Calculated minimum optical phonon frequency, elastic constant C33, elastic constant C11 and maximum zone-centre phonon frequency without LO shift are given for 18 crystals that contain mercury. The calculations were done with MACE-MPA-0 in MACE.

| crystal | structure | min. optical phonon at Γ (cm⁻¹) | C33 (GPa) | C11 (GPa) | max. phonon at Γ, no LO shift (cm⁻¹) |
|---|---|---|---|---|---|
| Mg5HgO6 | P4/mmm | -121 | 150 | 272.27 | 587.6 |
| AlInHgO4 | R3m | 40 | 270 | 186.60 | 616.1 |
| Mg3Zn2HgO6 | P3m1 | 23 | 173 | 159.71 | 555.1 |
| Al4NiHg | R-3m | 77 | 129 | 137.22 | 300.5 |
| ZrHgS3 | R-3c | -37 | 85 | 121.59 | 347.9 |
| Ga2HgPb2O6 | R-3m | -111 | 76 | 99.44 | 675.7 |
| Mn2NiHg3 | P4/mmm | 31 | 94 | 97.76 | 151.9 |
| Zn4HgSe2S3 | R3m | 26 | 114 | 92.53 | 302.4 |
| Zn2HgS3 | P6_3mc | 24 | 118 | 89.44 | 311.4 |
| Zn5HgTeS5 | P3m1 | 18 | 115 | 84.55 | 313.6 |
| Mg2Hg2SeS3 | R3m | 22 | 82 | 79.92 | 348.1 |
| Zn5HgTe6 | P3m1 | 22 | 85 | 71.59 | 179.1 |
| MgZn2HgTe4 | P-4m2 | 30 | 52 | 64.57 | 255.7 |
| Mg3HgTe2SeS | P3m1 | 28 | 58 | 61.33 | 345.2 |
| HgPbS2 | P-4m2 | 21 | 41 | 43.94 | 216.8 |
| HgPbTe2 | P-4m2 | 23 | 39 | 36.82 | 97.6 |
| Hg2SbBr | P3m1 | 24 | 54 | 18.33 | 104.7 |
| CaHgSnSe3 | P-6 | 16 | 25 | 13.43 | 242.2 |

On the whole, the maximum zone-centre phonon frequency without LO shift is higher in crystals whose elastic constant C11 is higher. The trend is not without exceptions. Against this tendency, the maximum zone-centre phonon frequency without LO shift of Mn2NiHg3 (151.9 cm⁻¹) is lower than that of Mg3HgTe2SeS (345.2 cm⁻¹), although Mn2NiHg3 has a higher elastic constant C11 (97.76 GPa against 61.33 GPa). If only the 4 crystals that contain oxygen are taken, the mean maximum zone-centre phonon frequency without LO shift is 608.6 cm⁻¹. For the others, the mean is 251.2 cm⁻¹.

Negative values in the table stand for imaginary frequencies. Where such a value appears, the structure is not stable in the form given. Whether each of these crystals can actually be made is not shown by such calculations. Some are known only on paper.